For this exercise we calculated the net spin moments per atom of 9 crystals of three elements with WC, using SIESTA, and collected the results in the table. We did not relax the structures again, since they had already been relaxed with PBE. The mean atomic mass in the table is not a result of the calculations. It follows from the formula alone.

```
crystal   structure  net moment per atom (μB)  mean atomic mass (u)
FeCo2Pt3       Pmmm                     1.329                 126.5
Mn2ZnSe4     spinel                     1.137                  70.2
NiCuF4         Cmmm                     0.334                  33.0
CaNi3C        Pm-3m                     0.000                  45.6
VSeO5          Pnma                     0.142                  30.0
FePd2Pt3       Pmmm                     0.649                 142.3
TaNbCo2      P4/mmm                     0.819                  97.9
TiVO4          Imm2                     0.166                  27.1
TaNbCo4       P-3m1                     0.333                  84.9
```

Crystals with a higher mean atomic mass mostly have a larger net spin moment per atom as well, although this is a tendency rather than a strict rule. Compare CaNi3C with TiVO4. Although CaNi3C has the higher mean atomic mass of the two (45.6 u against 27.1 u), its net spin moment per atom of 0.000 μB is smaller than the 0.166 μB of TiVO4. A second exception is FePd2Pt3 compared with Mn2ZnSe4: the mean atomic mass of FePd2Pt3 is higher (142.3 u against 70.2 u), yet its net spin moment per atom is smaller (0.649 μB against 1.137 μB). No crystal in the table exceeds FeCo2Pt3 in net spin moment per atom (1.329 μB), and none falls below CaNi3C (0.000 μB). The 3 crystals that contain cobalt have a mean net spin moment per atom of 0.827 μB, the others one of 0.405 μB.